## Films that contain niobium: calculated work function, surface energy and mean nearest-neighbour distance

The following table summarises the work function, surface energy and mean nearest-neighbour distance obtained so far for 15 films that contain niobium. Every value comes from a calculation with PBE, run in VASP.

```
crystal	crystal structure	film	work function (eV)	surface energy (J/m²)	mean nearest-neighbour distance (Å)
NbW2(100)	I4/mmm	6.4 Å	4.24	3.47	2.6449
Sc2TaNbN4(11-20)	P-6m2	7.7 Å	3.42	2.81	2.1034
NbW(010)	Cmme	9.2 Å	4.60	2.68	2.7448
TaNb3N4(11-20)	P-6m2	4.5 Å	4.02	2.43	2.0318
Nb2AsP(010)	Cm	6.8 Å	4.58	2.33	2.4889
TaNb3(110)	Fm-3m	9.4 Å	4.58	2.14	2.7740
TiNbRu2(110)	Heusler	4.4 Å	4.27	2.07	2.5568
NbC(110)	zinc blende	8.6 Å	3.94	1.93	2.0433
ZrNbSi2(11-20)	R-3m	5.6 Å	4.21	1.86	2.5385
NbNi2Ge(100)	Pmmn	6.0 Å	4.56	1.83	2.4570
NbMoAs2(010)	P2_1/m	6.9 Å	4.28	1.57	2.4987
TaNb2C3(001)	I4/mmm	13.4 Å	3.55	1.44	2.1806
ScNb(11-20)	WC type	7.7 Å	3.14	1.40	2.7935
TaNbN2(010)	Pmc2_1	11.5 Å	3.87	0.95	2.0267
TiNbO4(010)	Cmmm	3.4 Å	5.25	0.92	1.9543
```

Of all the entries, TiNbO4(010) shows the largest work function, namely 5.25 eV, and ScNb(11-20) the smallest, namely 3.14 eV. Within this set, the work function does not follow the mean nearest-neighbour distance in any recognisable way. Although the mean nearest-neighbour distance of TaNb3(110) (2.7740 Å) is very close to that of ScNb(11-20) (2.7935 Å), the two differ clearly in work function, with 4.58 eV against 3.14 eV.